Given: the effective electron mass and band gap of 8 crystals that contain antimony, as calculated with rev-vdW-DF2 in CP2K 2026.2. The structures had been relaxed beforehand with a different method, PBEsol. Unlike the other columns, the mean atomic mass comes from the formula, not from the calculations.

| crystal | electron mass (mₑ) | mean atomic mass (u) | band gap (eV) |
|---|---|---|---|
| K2Mg2SbP (Imma) | 0.151 | 47 | 1.34 |
| Rb2Al2Sb2O7 (P-3m1) | 0.736 | 45 | 3.49 |
| K2Al2Sb2O7 (P-3m1) | 0.700 | 38 | 3.39 |
| Al2Ga2SbAs2P (Cm) | 0.088 | 62 | 0.50 |
| K4Mg4Sb3P (I4mm) | 0.147 | 54 | 1.17 |
| Al2SbAs (P3m1) | 0.106 | 63 | 0.34 |
| Cs2Al2Sb2O7 (P-3m1) | 0.761 | 52 | 3.57 |
| Li6SbAs (Amm2) | 0.272 | 30 | 0.55 |

Cs2Al2Sb2O7 has the largest effective electron mass in the table, 0.761 mₑ. Al2Ga2SbAs2P has the smallest effective electron mass, 0.088 mₑ. Crystals with a larger effective electron mass mostly have a larger band gap. The tendency does not hold for Al2SbAs against Al2Ga2SbAs2P. With an effective electron mass of 0.106 mₑ against 0.088 mₑ, Al2SbAs still has a band gap of 0.34 eV, which is smaller than the 0.50 eV of Al2Ga2SbAs2P.